## Surface energy and mean nearest-neighbour distance for films with (10-10) faces: calculated values

For 19 films with (10-10) faces, we calculated surface energy and mean nearest-neighbour distance with EAM as implemented in LAMMPS, and the results are collected below.

| crystal | crystal structure | film | surface energy (J/m²) | mean nearest-neighbour distance (Å) |
|---|---|---|---|---|
| TaW2(10-10) | CdI2 type | 15.8 Å | 2.827 | 2.73 |
| CoPt(10-10) | R-3m | 3.8 Å | 2.715 | 2.53 |
| WMo2(10-10) | CdI2 type | 7.7 Å | 2.556 | 2.67 |
| FeNi(10-10) | R-3m | 5.8 Å | 1.825 | 2.45 |
| Ni(10-10) | hcp | 6.4 Å | 1.750 | 2.45 |
| NiPd(10-10) | R-3m | 6.2 Å | 1.683 | 2.49 |
| Ni2Pd(10-10) | CdI2 type | 9.1 Å | 1.676 | 2.49 |
| Pd(10-10) | hcp | 19.2 Å | 1.605 | 2.71 |
| AlCu(10-10) | R-3m | 7.1 Å | 1.357 | 2.51 |
| Al2Cu(10-10) | P-3m1 | 14.7 Å | 1.300 | 2.62 |
| Cu(10-10) | hcp | 8.7 Å | 1.254 | 2.52 |
| Cu2Ag(10-10) | P-3m1 | 11.7 Å | 1.069 | 2.54 |
| AgAu(10-10) | R-3m | 6.8 Å | 1.066 | 2.77 |
| Al(10-10) | hcp | 19.7 Å | 0.899 | 2.81 |
| AuPt(10-10) | R-3m | 5.8 Å | 0.850 | 2.72 |
| MgAl(10-10) | R-3m | 6.2 Å | 0.746 | 2.89 |
| Ag(10-10) | hcp | 7.4 Å | 0.658 | 2.85 |
| Mg5Pb(10-10) | P-62m | 9.6 Å | 0.452 | 3.19 |
| Mg(10-10) | hcp | 5.5 Å | 0.379 | 3.10 |

As a rule, crystals with a higher surface energy here have a smaller mean nearest-neighbour distance, though not every pair follows it. The tendency does not hold for TaW2(10-10) and AlCu(10-10). The surface energy is 2.827 J/m² for TaW2(10-10) and 1.357 J/m² for AlCu(10-10), while the mean nearest-neighbour distance is 2.73 Å and 2.51 Å respectively, so the mean nearest-neighbour distance of TaW2(10-10) is larger. Likewise, when we compare WMo2(10-10) with Ni2Pd(10-10), we see a higher surface energy for WMo2(10-10) (2.556 J/m² vs. 1.676 J/m²) together with a larger mean nearest-neighbour distance (2.67 Å vs. 2.49 Å). Taking the 3 crystals that contain magnesium on their own gives a mean surface energy of 0.526 J/m², against 1.568 J/m² for the others.